### The densities of states near the Fermi level of selected crystals of three elements, as calculated

What follows is a table of densities of states near the Fermi level for 15 crystals of three elements, computed with FLEUR at the PBEsol level. The geometries come from an earlier relaxation with PBE and were kept as they were for the present calculations. The column with the mean atomic mass is taken from the formula of each crystal rather than from the calculations.

```json
[
  {"crystal": "TiNb3Ru4 (Cmmm)", "DOS within 0.2 eV of the Fermi level (states/eV per atom)": 1.040, "mean atomic mass (u)": 91},
  {"crystal": "TiAl4Co (R-3m)", "DOS within 0.2 eV of the Fermi level (states/eV per atom)": 0.802, "mean atomic mass (u)": 36},
  {"crystal": "NbNi6Mo (P-6m2)", "DOS within 0.2 eV of the Fermi level (states/eV per atom)": 0.714, "mean atomic mass (u)": 68},
  {"crystal": "Ni3Ag3Sn2 (P-4m2)", "DOS within 0.2 eV of the Fermi level (states/eV per atom)": 0.573, "mean atomic mass (u)": 92},
  {"crystal": "ZrVN2 (P-6m2)", "DOS within 0.2 eV of the Fermi level (states/eV per atom)": 0.508, "mean atomic mass (u)": 43},
  {"crystal": "Ti3TaSi4 (Pm)", "DOS within 0.2 eV of the Fermi level (states/eV per atom)": 0.480, "mean atomic mass (u)": 55},
  {"crystal": "BaSrAs (I4/mmm)", "DOS within 0.2 eV of the Fermi level (states/eV per atom)": 0.464, "mean atomic mass (u)": 100},
  {"crystal": "HfAlNi (P-62m)", "DOS within 0.2 eV of the Fermi level (states/eV per atom)": 0.425, "mean atomic mass (u)": 88},
  {"crystal": "Zr2CN (P-3m1)", "DOS within 0.2 eV of the Fermi level (states/eV per atom)": 0.342, "mean atomic mass (u)": 52},
  {"crystal": "Sc2AlSb3 (P-6m2)", "DOS within 0.2 eV of the Fermi level (states/eV per atom)": 0.325, "mean atomic mass (u)": 80},
  {"crystal": "ZrHfSi4 (F222)", "DOS within 0.2 eV of the Fermi level (states/eV per atom)": 0.319, "mean atomic mass (u)": 64},
  {"crystal": "AlMoN2 (P6_3/mmc)", "DOS within 0.2 eV of the Fermi level (states/eV per atom)": 0.308, "mean atomic mass (u)": 38},
  {"crystal": "Cu6PbSb (P4/mmm)", "DOS within 0.2 eV of the Fermi level (states/eV per atom)": 0.296, "mean atomic mass (u)": 89},
  {"crystal": "Si2Ge3Pb (P3m1)", "DOS within 0.2 eV of the Fermi level (states/eV per atom)": 0.154, "mean atomic mass (u)": 80},
  {"crystal": "Ga2AsN (P3m1)", "DOS within 0.2 eV of the Fermi level (states/eV per atom)": 0.143, "mean atomic mass (u)": 57}
]
```

No clear trend connects the mean atomic mass with the density of states near the Fermi level here.